### Crystals of space group R3m that contain arsenic compared by maximum zone-centre phonon frequency without LO shift, elastic constant C12 and estimated Vickers hardness

We start from 9 crystals of space group R3m that contain arsenic. For each of them the table gives the maximum zone-centre phonon frequency without LO shift, elastic constant C12 and estimated Vickers hardness, calculated at the MACE-MPA-0 level with MACE 0.3.16.

| crystal | max. phonon at Γ, no LO shift (cm⁻¹) | C12 (GPa) | estimated Vickers hardness (GPa) |
|---|---|---|---|
| Ga2In3AsN4 | 566.2 | 67 | 6.23 |
| Al2AsP | 396.2 | 64 | 5.89 |
| Al5As2P3 | 434.2 | 64 | 6.08 |
| In5AsP4 | 322.9 | 48 | 4.03 |
| Al4In3As3P4 | 415.6 | 55 | 4.80 |
| AlIn4Sb2As3 | 299.6 | 35 | 3.04 |
| Ga2In5As7 | 235.7 | 37 | 3.31 |
| Al2In5As5P2 | 333.8 | 44 | 3.76 |
| GaInAs2 | 238.1 | 37 | 3.46 |

Crystals with a higher maximum zone-centre phonon frequency without LO shift mostly have a higher estimated Vickers hardness as well, although this is a tendency rather than a strict rule. Al4In3As3P4 and Al2AsP go against this. The maximum zone-centre phonon frequency without LO shift is higher for Al4In3As3P4 (415.6 cm⁻¹) than for Al2AsP (396.2 cm⁻¹), whereas the estimated Vickers hardness of Al4In3As3P4, 4.80 GPa, is lower than that of Al2AsP, 5.89 GPa. No crystal in the table exceeds Ga2In3AsN4 in maximum zone-centre phonon frequency without LO shift (566.2 cm⁻¹), and none falls below Ga2In5As7 (235.7 cm⁻¹).